The table summarizes PBEsol results from GPAW for the density, elastic constant C12, Young's modulus and elastic constant C33 of 6 crystals of three elements.

```
crystal              density (g/cm³)  C12 (GPa)  Young's modulus (GPa)  C33 (GPa)
TaSF2 (P4/mmm)                  5.43      16.85                  127.2      385.8
Ta2Al3Ir (P6_3/mmc)            11.59     112.92                  285.8      360.7
Al2NiRu (P4/mmm)                7.05     141.60                  271.4      334.1
Cd2TeSe (P3m1)                  5.80      38.64                   39.4       77.1
LaTlSe2 (R-3m)                  6.77      23.26                   53.7       58.6
Cs2NaBr3 (P-3m1)                3.76      10.17                   15.7       24.3
```

Of all entries, Ta2Al3Ir shows the highest density, 11.59 g/cm³, and Cs2NaBr3 the lowest, 3.76 g/cm³. The density and the elastic constant C12 tend to rise together, with a higher density generally accompanied by a higher elastic constant C12. Still, there are departures from the trend, such as Ta2Al3Ir and Al2NiRu. Here Ta2Al3Ir has the higher density, at 11.59 g/cm³ against 7.05 g/cm³, while its elastic constant C12 is lower, at 112.92 GPa against 141.60 GPa.